# Minimum direct gaps of crystals that contain carbon

VASP 6.6.1 calculations at the r2SCAN+rVV10 level gave the minimum direct gaps of the 10 crystals that contain carbon listed here. Crystal structures come from a prior relaxation with rev-vdW-DF2. No calculation enters the mean atomic mass, which follows from the formula.

| crystal | mean atomic mass (u) | minimum direct gap (eV) |
|---|---|---|
| SnPbSeC (R3m) | 104.2 | 0.745 |
| PbAs2Se5C (P3m1) | 84.9 | 0.237 |
| ZrPbCO (P3m1) | 81.6 | 0.534 |
| SnC (P6_3/mmc) | 65.4 | 0.337 |
| FeTe2C2N2 (C2/m) | 51.9 | 1.270 |
| GeC (P6_3/mmc) | 42.3 | 0.725 |
| PbC2O4 (P-1) | 42.2 | 3.081 |
| B2SeC (R3m) | 28.2 | 3.293 |
| SiC (P6_3mc) | 20.0 | 3.746 |
| SiC (P6_3/mmc) | 20.0 | 1.104 |

SiC (P6_3mc) has the largest minimum direct gap in the table (3.746 eV), and PbAs2Se5C has the smallest (0.237 eV). As a rule, a larger minimum direct gap goes with a lower mean atomic mass in this table. SnPbSeC runs against this: its minimum direct gap is larger than that of SnC (0.745 eV against 0.337 eV), but its mean atomic mass is higher (104.2 u against 65.4 u). Moving one element down its group gives SiC (P6_3/mmc) 1.104 eV, GeC 0.725 eV, SnC 0.337 eV. The minimum direct gap falls throughout.